Calculated static permittivity and formation energy of crystals of space group P3m1 that contain sulfur

This entry covers 8 crystals of space group P3m1 that contain sulfur. Their static permittivity and formation energy were calculated with PBE, using VASP.

```json
[
  {"crystal": "Mg3Se2S", "static relative permittivity": 7.1, "formation energy (eV/atom)": -1.300},
  {"crystal": "Mg4Te2SeS", "static relative permittivity": 8.0, "formation energy (eV/atom)": -1.063},
  {"crystal": "Mg3Zn2CdS6", "static relative permittivity": 8.2, "formation energy (eV/atom)": -1.066},
  {"crystal": "MgCdSeS", "static relative permittivity": 8.6, "formation energy (eV/atom)": -0.979},
  {"crystal": "Zn2Be2SeS3", "static relative permittivity": 8.9, "formation energy (eV/atom)": -0.812},
  {"crystal": "CdZnS2", "static relative permittivity": 9.8, "formation energy (eV/atom)": -0.686},
  {"crystal": "Zn2SeS", "static relative permittivity": 9.9, "formation energy (eV/atom)": -0.741},
  {"crystal": "Zn3SeS2", "static relative permittivity": 9.9, "formation energy (eV/atom)": -0.761}
]
```

A higher static permittivity usually goes with a higher formation energy here. This is a tendency, not a strict rule. Zn3SeS2 has a higher static permittivity than CdZnS2, at 9.9 against 9.8. Yet its formation energy is lower, at -0.761 eV/atom against -0.686 eV/atom. The mean static permittivity is 8.0 for the 4 crystals that contain magnesium. It is 9.6 for the remaining ones.